The following values are calculated, not measured: distance to the site's neighbours and change in volume per atom for 12 point defects in crystals that contain potassium, obtained with PBE in the unnamed code.

```
crystal      crystal structure                                                             defect  mean distance to neighbours (Å)  change in volume (%)
K2TaNbO6                P4/mmm                                          W-doped, cell of 40 atoms                             1.96                 -0.58
KCrP2S7                     C2                                                           7.14% As                             2.29                  0.60
KMn2As2                 I4/mmm                                         Cu-doped, cell of 25 atoms                             2.45                  0.40
KFeTe2                    C2/c  Ni-doped, +3% biaxial strain in the (010) plane, cell of 32 atoms                             2.52                 -1.04
KSn2Cl5                 I4/mcm                                                             25% In                             2.62                  0.47
K2GeAs2                   Ibam                                         Sn-doped, cell of 30 atoms                             2.71                  2.13
K2PdBr4                 P4/mmm                                                           12.5% Sb                             2.76                  0.44
K2CdSiSe4                  I-4                                         In-doped, cell of 32 atoms                             2.84                  2.15
K2SiPbTe4                 C2/m                                                           16.7% Al                             2.87                  0.03
KYS2                      R-3m                                         Cl-doped, cell of 52 atoms                             2.95                 -0.20
CsKPtBr3Cl3                R3m                                         Na-doped, cell of 36 atoms                             3.82                  0.16
K5Te3                     I4/m                                         Bi-doped, cell of 32 atoms                             3.87                  0.87
```

Of the crystals listed, Bi-doped K5Te3 has the largest distance to the site's neighbours, at 3.87 Å, while W-doped K2TaNbO6 has the smallest, at 1.96 Å. In this set of crystals, the distance to the site's neighbours and the change in volume per atom do not appear to be related in any clear way. Although the distance to the site's neighbours is almost identical for Sn-doped K2GeAs2 (2.71 Å) and K2PdBr4 with 12.5% Sb (2.76 Å), the change in volume per atom differs markedly: 2.13 % against 0.44 %.